**Band gaps of crystals that contain sulfur**

Here are the calculated band gaps of 9 crystals that contain sulfur. Method: AM05, run in VASP. Before the calculations, the structures were relaxed with r2SCAN. The column with mean atomic mass needs no calculation. The formula fixes it.

```
crystal       structure  mean atomic mass (u)  band gap (eV)
Ga4TeSeS2          Amm2                 68.70          0.000
TiPdTe2S2          P2/m                 78.93          0.000
W2MoS9             Cmmm                 62.68          0.000
In8Ge2Sb4SeS       Amm2                103.87          0.000
Pb3Se2S            Immm                135.27          0.360
TlAgS              Pnma                114.77          0.398
TaTlS3             Pnma                 96.30          0.505
BaWS4            I4_1/a                 74.90          1.487
NaAgGeS3           P2_1                 49.95          1.506
```

The mean band gap is 0.120 eV for the 3 crystals that contain selenium and 0.649 eV for the rest. The band gap and the mean atomic mass show no clear relation in this table.